Films with (11-20) faces: density of states near the Fermi level, work function and mean nearest-neighbour distance

For 10 films with (11-20) faces, the density of states near the Fermi level, work function and mean nearest-neighbour distance given here were calculated with PBEsol, using GPAW 26.7.0.

```
crystal         crystal structure                     film  DOS within 0.2 eV of the Fermi level (states/eV per atom)  work function (eV)  mean nearest-neighbour distance (Å)
MnCoGe(11-20)            P6_3/mmc                    4.0 Å                                                        0.9               4.647                                2.447
CdCuS2(11-20)                P3m1                    5.7 Å                                                        0.8               5.617                                2.271
WMoC(11-20)                  P3m1                    6.1 Å                                                        0.8               4.298                                2.061
HfTaSi2(11-20)               R-3m                    5.5 Å                                                        0.7               4.428                                2.516
WP(11-20)                 WC type                    6.4 Å                                                        0.6               4.670                                2.407
CaGe2(11-20)               P6_3mc                    6.0 Å                                                        0.4               3.579                                2.633
ZnCrTe2(11-20)               R-3m                    3.9 Å                                                        0.4               4.504                                2.586
Cu2Ag(11-20)                P-3m1                    4.0 Å                                                        0.4               4.455                                2.496
YSi2(11-20)                P6/mmm                   10.2 Å                                                        0.4               3.850                                2.560
BaSi2(11-20)                    –  10 Å, Ba at the surface                                                        0.3               3.109                                2.723
```

Of all entries, BaSi2(11-20) has the smallest work function at 3.109 eV, and CdCuS2(11-20) the largest at 5.617 eV. Crystals with a larger mean nearest-neighbour distance mostly have a smaller work function. Not every pair follows the pattern. For MnCoGe(11-20) and WMoC(11-20), the mean nearest-neighbour distances are 2.447 Å and 2.061 Å, so MnCoGe(11-20) has the larger mean nearest-neighbour distance, yet the work functions are 4.647 eV and 4.298 eV, and the work function of MnCoGe(11-20) is the larger one. Likewise, ZnCrTe2(11-20) has a larger mean nearest-neighbour distance than HfTaSi2(11-20) (2.586 Å and 2.516 Å), and yet the work function of ZnCrTe2(11-20), 4.504 eV, is larger than that of HfTaSi2(11-20), 4.428 eV.